What follows is a table of 13 crystals with the cubic perovskite structure that contain oxygen. The Young's modulus, transverse speed of sound, lattice parameter a and elastic constant C12 in it were calculated at the MACE-MPA-0 level with MACE.

| crystal | Young's modulus (GPa) | transverse speed of sound (km/s) | a (Å) | C12 (GPa) |
|---|---|---|---|---|
| AlSbO3 | 236.6 | 3.914 | 3.794 | 140.1 |
| LuGaO3 | 235.4 | 3.196 | 3.799 | 126.5 |
| TiGeO3 | 159.5 | 3.551 | 3.890 | 99.6 |
| TiSnO3 | 207.0 | 3.680 | 3.943 | 130.3 |
| TiBiO3 | 171.2 | 2.801 | 3.964 | 133.0 |
| MgSnO3 | 208.9 | 4.080 | 4.022 | 89.8 |
| CaSnO3 | 210.4 | 4.035 | 4.068 | 80.5 |
| ScInO3 | 128.2 | 3.103 | 4.094 | 54.0 |
| SrSnO3 | 213.1 | 3.748 | 4.109 | 72.7 |
| ZrCdO3 | 123.4 | 2.780 | 4.154 | 93.5 |
| ZrGeO3 | 109.7 | 2.845 | 4.155 | 94.7 |
| BaSnO3 | 206.1 | 3.470 | 4.184 | 76.0 |
| CdPbO3 | 83.3 | 1.926 | 4.195 | 42.4 |

Transverse speed of sound and Young's modulus broadly move in the same direction in this set: a higher transverse speed of sound tends to come with a higher Young's modulus. For TiSnO3 and LuGaO3, the transverse speed of sound is 3.680 km/s and 3.196 km/s, and the Young's modulus is 207.0 GPa and 235.4 GPa. Here the crystal with the higher transverse speed of sound has the lower Young's modulus, against the tendency. Splitting the table helps here: 5 crystals contain tin, with a mean transverse speed of sound of 3.803 km/s, while the others average 3.014 km/s.